A look at density of states near the Fermi level and distance to the site's neighbours in point defects in crystals that contain zirconium

None of the numbers below were measured. The density of states near the Fermi level and distance to the site's neighbours of these 12 point defects in crystals that contain zirconium were calculated with PBE in VASP 6.6.1.

\begin{tabular}{lrrrr}
\hline
crystal & crystal structure & defect & DOS within 0.4 eV of the Fermi level (states/eV per atom) & mean distance to neighbours (Å) \\
\hline
Zr2InCo2 & P4/mbm & 12.5\% Na & 1.05 & 2.824 \\
SrZrIn6 & P4/mmm & 8.33\% Al & 0.51 & 3.254 \\
ZrTi5N6 & P-3m1 & 16.7\% B & 0.44 & 2.276 \\
ZrTiN2 & Amm2 & Mo-doped, cell of 24 atoms & 0.41 & 2.268 \\
ZrWN2 & P-6m2 & Ta-doped, cell of 32 atoms & 0.40 & 2.141 \\
ZrAs & P6\_3/mmc & 6.25\% P & 0.35 & 2.579 \\
Zr7HfN8 & I4/mmm & 7.14\% Sn & 0.35 & 2.357 \\
ZrN & rock salt & 6.25\% P & 0.33 & 2.456 \\
Zr3Hf2N5 & C2/m & 10\% C & 0.31 & 2.272 \\
ZrAl3 & I4/mmm & 16.7\% Ga & 0.27 & 2.946 \\
ZrHfCN & R3m & 25\% Bi & 0.21 & 2.468 \\
ZrHf4C5 & R-3m & 6.67\% B & 0.18 & 2.384 \\
\hline
\end{tabular}

In this set, the distance to the site's neighbours does not follow the density of states near the Fermi level in any obvious way. The 4 crystals that contain hafnium have a mean density of states near the Fermi level of 0.26 states/eV per atom, compared with 0.47 states/eV per atom for the rest. Zr2InCo2 with 12.5% Na has the highest density of states near the Fermi level in the table, at 1.05 states/eV per atom, and ZrHf4C5 with 6.67% B the lowest, at 0.18 states/eV per atom.